**Calculated mean nearest-neighbour distance, density, formation energy and net spin moment per atom for crystals that contain tungsten**

Here are 8 crystals that contain tungsten. For each one the table gives the mean nearest-neighbour distance, density, formation energy and net spin moment per atom. These are calculated values, from PBE+D3(BJ) runs in VASP 6.6.1.

```
crystal	mean nearest-neighbour distance (Å)	density (g/cm³)	formation energy (eV/atom)	net moment per atom (μB)
TaReW2Se8 (P-6m2)	2.545	9.4	-0.49	0.000
TaReW2Se8 (Pmm2)	2.535	9.6	-0.52	0.018
V2W2TeSe7 (P3m1)	2.526	7.9	-0.55	0.143
VW3Se8 (P3m1)	2.521	8.6	-0.58	0.069
VW3Se7S (P3m1)	2.500	8.5	-0.63	0.071
VWTe2S2 (P3m1)	2.489	7.6	-0.55	0.123
VW3Se4S4 (P-6m2)	2.457	7.9	-0.75	0.057
VW3SeS7 (P3m1)	2.400	7.2	-0.92	0.068
```

Of all the crystals here, TaReW2Se8 (P-6m2) has the highest formation energy: -0.49 eV/atom. At the other end sits VW3SeS7, with -0.92 eV/atom. Compare the formation energy with the mean nearest-neighbour distance. In most cases the crystal whose formation energy is higher also has the larger mean nearest-neighbour distance. Compare VWTe2S2 and VW3Se8. VWTe2S2 has the higher formation energy, -0.55 eV/atom against -0.58 eV/atom. But its mean nearest-neighbour distance, 2.489 Å, is smaller than the 2.521 Å of VW3Se8. 4 crystals in the table contain sulfur. Their mean formation energy is -0.71 eV/atom. The rest average -0.54 eV/atom.